Listed here are the elastic constant C33, band gap and elastic constant C44 of 7 crystals that contain oxygen, as obtained from PBEsol calculations run in VASP.

| crystal | C33 (GPa) | band gap (eV) | C44 (GPa) |
|---|---|---|---|
| GaNO4 (I-4) | 71 | 4.24 | 35.8 |
| AlO (I4/mmm) | 206 | 2.61 | 45.1 |
| YAgO2 (R-3m) | 269 | 2.57 | 10.0 |
| Sr2MnFeO6 (P4/mmm) | 293 | 0.00 | 112.7 |
| ZnSnO2 (I4mm) | 156 | 1.17 | 23.7 |
| LaCuO2 (P6_3/mmc) | 207 | 2.43 | 10.3 |
| BaMgC2O6 (R-3m) | 88 | 3.99 | 17.4 |

There is a tendency for the band gap to be smaller when the elastic constant C33 is higher. One exception is YAgO2. Its elastic constant C33 is higher than that of ZnSnO2 (269 GPa against 156 GPa), and still its band gap, at 2.57 eV, is larger than that of ZnSnO2, at 1.17 eV. The largest band gap in the table belongs to GaNO4, at 4.24 eV. The smallest belongs to Sr2MnFeO6, at 0.00 eV.